## Table of Fermi velocity, density of states near the Fermi level and mean nearest-neighbour distance for crystals of space group Amm2

We calculated the Fermi velocity, density of states near the Fermi level and mean nearest-neighbour distance of 14 crystals of space group Amm2 with PBEsol, using VASP, and list them in the following table.

| crystal | mean Fermi velocity (×10⁵ m/s) | DOS within 0.2 eV of the Fermi level (states/eV per atom) | mean nearest-neighbour distance (Å) |
|---|---|---|---|
| Ta2CoCu | 1.9 | 1.0 | 2.5142 |
| La2ZnSi | 2.4 | 0.8 | 2.8248 |
| LaTiCoAu | 2.4 | 1.0 | 2.4809 |
| CoCuBC | 2.7 | 0.5 | 1.8254 |
| La2SiGe | 3.1 | 0.9 | 2.8435 |
| VCrB2 | 3.5 | 0.6 | 1.9735 |
| TiVB2 | 3.7 | 0.5 | 2.0310 |
| Ca2GaSi | 4.1 | 0.3 | 2.8037 |
| BeCdTeSe | 4.2 | 0.2 | 2.5099 |
| Ca2GaPb | 4.4 | 0.3 | 3.0113 |
| Ca2SnSb | 4.8 | 0.6 | 3.0978 |
| NbWB2 | 6.0 | 0.4 | 2.1079 |
| GeSnSbCl | 6.3 | 0.5 | 2.8896 |
| InCuSn | 11.0 | 0.3 | 2.8201 |

Values of Fermi velocity range from 1.9 ×10⁵ m/s for Ta2CoCu to 11.0 ×10⁵ m/s for InCuSn. The Fermi velocity is usually lower where the density of states near the Fermi level is higher. The trend does not hold for GeSnSbCl and Ca2GaSi, among others: GeSnSbCl has the higher density of states near the Fermi level of the two (0.5 states/eV per atom against 0.3 states/eV per atom) but a higher Fermi velocity (6.3 ×10⁵ m/s against 4.1 ×10⁵ m/s). Grouping the crystals by whether they contain tin gives a mean Fermi velocity of 7.4 ×10⁵ m/s for the 3 that do and 3.5 ×10⁵ m/s for the others.